The table below lists the density of states near the Fermi level and maximum atomic spin moment of 15 films with (11-20) faces, all calculated with LDA in SIESTA. Before these calculations, all structures were relaxed with PBEsol.

| crystal | crystal structure | film | DOS within 0.2 eV of the Fermi level (states/eV per atom) | max. spin moment of an atom (μB) |
|---|---|---|---|---|
| HfVN2(11-20) | P-6m2 | 8.9 Å | 0.64 | 1.380 |
| ZnCoSO(11-20) | P3m1 | 6.9 Å | 0.73 | 2.382 |
| CrN(11-20) | P6_3/mmc | 5.3 Å | 0.80 | 1.019 |
| CaMn2Sb2(11-20) | P-3m1 | 4.2 Å | 0.85 | 3.682 |
| FePd(11-20) | R-3m | 5.3 Å | 0.87 | 3.113 |
| Ti3Al3Cu3Ir(11-20) | – | 8 Å, Ti at the surface | 0.90 | 0.012 |
| Al3Co(11-20) | R-3m | 4.2 Å | 0.97 | 1.319 |
| CoPtO2(11-20) | R-3m | 4.2 Å | 1.02 | 1.540 |
| CoAg(11-20) | WC type | 8.0 Å | 1.09 | 1.739 |
| CoPt(11-20) | R-3m | 6.7 Å | 1.38 | 1.966 |
| CoNi(11-20) | R-3m | 7.3 Å | 1.39 | 1.838 |
| FeCoNi(11-20) | P3m1 | 3.7 Å | 1.41 | 2.969 |
| CoRh(11-20) | WC type | 6.5 Å | 1.71 | 1.901 |
| NiPtRu2(11-20) | P3m1 | 4.0 Å | 1.82 | 0.326 |
| NiPt(11-20) | R-3m | 5.4 Å | 1.89 | 0.908 |

Knowing the maximum atomic spin moment of a crystal here does not tell you much about its density of states near the Fermi level, since the two are not related in any obvious way. Taken as a group, the 4 crystals that contain nickel have a mean density of states near the Fermi level of 1.63 states/eV per atom, the others one of 1.00 states/eV per atom.